## A table of volume per atom, density and band gap for crystals of space group P3

The table below collects the volume per atom, density and band gap for 15 crystals of space group P3, computed with PBEsol in VASP.

```
crystal        volume per atom (Å³)  density (g/cm³)  band gap (eV)
Li2MgPbAsPO8                 11.231              5.1            4.2
Al2Ga3InAsN5                 13.129              5.5            1.3
Y6AlGaCd2S14                 20.445              4.4            2.1
Mg4Ta2O9                     11.012              6.1            0.0
Si3GeO8                      16.319              2.4            4.7
Na2PIO8                      28.680              1.6            0.0
La6Ag2SiGeS14                22.217              5.0            1.8
TaNbVN3                      10.604              9.6            0.0
GaIn4BN6                     12.758              6.8            0.3
Ca3Ag3As2P                   20.146              5.7            0.0
Ta3Nb3CN2                    13.288             12.0            0.0
Si6Ge2Sn3C                   21.392              4.4            0.0
SiSn3O8                      21.446              3.3            2.3
TiSi2GeO8                    17.889              2.4            4.3
Ba2SrSi6N2O12                13.325              4.1            4.6
```

On the whole, volume per atom and density pull in opposite directions, in the sense that crystals whose volume per atom is larger mostly have a lower density. Not every pair fits. With 22.217 Å³, La6Ag2SiGeS14 has a larger volume per atom than Si3GeO8 (16.319 Å³), and still its density of 5.0 g/cm³ is higher than that of Si3GeO8, 2.4 g/cm³. Look at the mean atomic masses, 66.6 u for La6Ag2SiGeS14 and 23.7 u for Si3GeO8. Density is that mass over the volume per atom, so the heavier atoms of La6Ag2SiGeS14 outweigh its larger volume per atom and make it the denser crystal. Look at Ta3Nb3CN2 and Ba2SrSi6N2O12. Their volume per atom is nearly the same (13.288 Å³, 13.325 Å³), but the density is not: 12.0 g/cm³ for Ta3Nb3CN2, 4.1 g/cm³ for Ba2SrSi6N2O12. On average, the 3 crystals that contain tantalum come to a volume per atom of 11.635 Å³, while the remaining crystals average 18.248 Å³. If we look down the volume per atom column, Na2PIO8 has the largest volume per atom, 28.680 Å³, while TaNbVN3 has the smallest volume per atom, 10.604 Å³. So with PBEsol, expect band gaps that are usually below what is measured.